For 14 point defects in crystals that contain aluminium, the distance to the site's neighbours, maximum gap near the Fermi level and change in volume per atom were calculated with r2SCAN, using VASP 6.6.1. The results are given in the following table.

| crystal | crystal structure | defect | mean distance to neighbours (Å) | max. gap near the Fermi level (eV) | change in volume (%) |
|---|---|---|---|---|---|
| InAlN2 | R3m | Se-doped, cell of 28 atoms | 2.45 | 1.0 | 5.69 |
| ScAl2GaO6 | P-3m1 | 4.17% Cl | 2.32 | 3.7 | 4.51 |
| LaAlO3 | Imma | 25% Zn | 2.02 | 4.2 | 3.48 |
| LaScAl2O6 | Imm2 | Sn-doped, cell of 40 atoms | 2.02 | 4.1 | 3.21 |
| TaAlPb2O6 | Pmm2 | 16.7% F | 2.06 | 2.2 | 3.08 |
| AlN | wurtzite | Cd-doped, cell of 36 atoms | 2.17 | 4.0 | 2.78 |
| Al2GaAs3 | P3m1 | Te-doped, cell of 24 atoms | 2.68 | 1.5 | 2.77 |
| Al4GaSb2As3 | Imm2 | Pb-doped, cell of 30 atoms | 2.83 | 0.5 | 2.69 |
| AlInAs2 | I-42d | 25% Pb | 2.80 | 0.3 | 2.56 |
| TaNbAl2O8 | Cm | 4.17% P | 2.34 | 1.6 | 1.94 |
| Al2SbAs | P-4m2 | Mg-doped, cell of 32 atoms | 2.67 | 1.0 | 0.77 |
| CaLaAlO4 | I4mm | Ge-doped, cell of 35 atoms | 1.86 | 3.4 | 0.57 |
| AlGa2As3 | P6_3mc | Zn-doped, cell of 36 atoms | 2.45 | 1.1 | -0.20 |
| AlIn4As3P2 | R3m | 8.33% Cd | 2.58 | 0.7 | -0.32 |

The distance to the site's neighbours was largest for Pb-doped Al4GaSb2As3, at 2.83 Å, and smallest for Ge-doped CaLaAlO4, at 1.86 Å. Crystals with a larger distance to the site's neighbours generally had a smaller maximum gap near the Fermi level. A comparison of Te-doped Al2GaAs3 and Se-doped InAlN2 gave a contrary result: Te-doped Al2GaAs3 had a larger distance to the site's neighbours (2.68 Å, against 2.45 Å for Se-doped InAlN2), but its maximum gap near the Fermi level was larger (1.5 eV, against 1.0 eV). A similar distance to the site's neighbours did not imply a similar maximum gap near the Fermi level: ScAl2GaO6 with 4.17% Cl and TaNbAl2O8 with 4.17% P, with 2.32 Å and 2.34 Å, had a maximum gap near the Fermi level of 3.7 eV and 1.6 eV respectively.